We calculated the volume per atom and density of 8 crystals of two elements with PBEsol in VASP 6.6.1 and give the results in the table. Mean atomic masses are given for comparison. They follow from the formula and are not an output of the calculations.

```
crystal,structure,volume per atom (Å³),density (g/cm³),mean atomic mass (u)
Al5Co,P2/m,14.356,3.7,32.31
TiAl,Pmma,15.757,3.9,37.42
Ni3Pd,Imm2,11.595,10.1,70.62
IrP2,P2_1/c,15.074,9.3,84.72
Pd3As,I-4,14.948,10.9,98.55
AgRu,Ama2,15.112,11.5,104.47
ZrTe2,C2/m,28.528,6.7,115.47
W5Mo3,R32,15.843,15.8,150.88
```

No crystal here has a volume per atom above that of ZrTe2, which is 28.528 Å³, and none has one below that of Ni3Pd, which is 11.595 Å³. Crystals with a larger volume per atom mostly have a higher mean atomic mass as well, though not in every case.

TiAl and Pd3As go the other way. Although the volume per atom of TiAl is larger (15.757 Å³ versus 14.948 Å³), its mean atomic mass of 37.42 u is lower than the 98.55 u found for Pd3As. The volume per atom is almost equal for TiAl (15.757 Å³) and W5Mo3 (15.843 Å³), but the mean atomic mass is 37.42 u for the first and 150.88 u for the second.